The elastic constant C33, transverse speed of sound and volume per atom of crystals of four elements as calculated

The elastic constant C33, transverse speed of sound and volume per atom shown in the table for 6 crystals of four elements are not measured but computed, using HSE06 as implemented in the unnamed code.

```
crystal    structure  C33 (GPa)  transverse speed of sound (km/s)  volume per atom (Å³)
TiAlWC         P-3m1     342.32                              4.02                13.317
AlGaCu2O4       R-3m     541.85                              3.54                10.471
Sr2NiCuP2      P-6m2     120.66                              2.95                20.334
Ca2AuBrO2       R-3m     112.73                              2.12                19.997
YScCO         P6_3mc     246.08                              4.03                15.300
SrTiNiAs2      I-4m2      91.72                              2.28                20.238
```

Crystals with a higher elastic constant C33 tend to have a smaller volume per atom, although this is a tendency rather than a strict rule. Compare Sr2NiCuP2 with Ca2AuBrO2: Sr2NiCuP2 has the higher elastic constant C33, 120.66 GPa against 112.73 GPa, while its volume per atom of 20.334 Å³ is larger than the 19.997 Å³ of Ca2AuBrO2. The volume per atom ranges from 10.471 Å³ for AlGaCu2O4 up to 20.334 Å³ for Sr2NiCuP2, so these two crystals mark the smallest and the largest volume per atom in the table.